### Results for point defects in crystals that contain oxygen: change in volume per atom, maximum gap near the Fermi level and distance to the site's neighbours

Below are 19 point defects in crystals that contain oxygen. For each, the change in volume per atom, maximum gap near the Fermi level and distance to the site's neighbours were calculated. The calculations used HSE06 in the unnamed plane-wave code.

| crystal | crystal structure | defect | change in volume (%) | max. gap near the Fermi level (eV) | mean distance to neighbours (Å) |
|---|---|---|---|---|---|
| In2O3 | R-3c | Bi-doped, cell of 40 atoms | 1.7 | 1.96 | 2.33 |
| LiNbO3 | R3c | In-doped, cell of 40 atoms | 1.9 | 2.98 | 2.12 |
| SiO2 | C2/c | 8.33% Br | 11.9 | 2.82 | 2.56 |
| Sr2Ca2BiSbO | I4mm | P-doped, cell of 35 atoms | -2.0 | 1.41 | 3.26 |
| BaTiO3 | P4mm | 12.5% Sr | -1.0 | 3.37 | 2.80 |
| ZnO | zinc blende | Te-doped, cell of 32 atoms | 5.9 | 1.61 | 2.49 |
| CaGe2O5 | P-1 | 3.33% Se | 3.1 | 3.73 | 2.34 |
| Mg2VO3 | Immm | N-doped, cell of 36 atoms | 0.0 | 2.24 | 2.08 |
| Ta2O5 | Pmmn | 12.5% Cr | -1.9 | 2.30 | 1.88 |
| Nb2O5 | C2/c | Sc-doped, cell of 28 atoms | 3.3 | 2.15 | 2.10 |
| YTaO4 | P2/c | 3.12% Se | 5.6 | 4.64 | 2.49 |
| LuVO4 | I4_1/amd | 12.5% P | 14.5 | 1.50 | 2.18 |
| ZrSiO4 | I4_1/a | S-doped, cell of 24 atoms | 5.1 | 4.30 | 2.16 |
| MgO | rock salt | Te-doped, cell of 54 atoms | 4.4 | 2.64 | 2.35 |
| Al2O3 | R-3c | Mo-doped, cell of 40 atoms | 2.7 | 4.02 | 2.06 |
| GeO2 | P4_2/mnm | Pt-doped, cell of 24 atoms | 2.1 | 3.54 | 1.97 |
| LiC2O2 | C2/m | P-doped, cell of 50 atoms | 3.5 | 1.88 | 1.51 |
| GaInO3 | P6_3/mmc | 12.5% Al | -0.7 | 3.38 | 1.88 |
| TaNO | P2_1/c | 6.25% P | 2.3 | 2.21 | 2.36 |

No clear trend links the distance to the site's neighbours to the maximum gap near the Fermi level in these crystals. For YTaO4 with 3.12% Se, the maximum gap near the Fermi level is 4.64 eV. No other crystal here reaches that. At the other end stands P-doped Sr2Ca2BiSbO, with 1.41 eV. With 3.37 eV and 3.38 eV, the maximum gap near the Fermi level of BaTiO3 with 12.5% Sr and GaInO3 with 12.5% Al is nearly the same. The distance to the site's neighbours of BaTiO3 with 12.5% Sr is 2.80 Å, that of GaInO3 with 12.5% Al is 1.88 Å.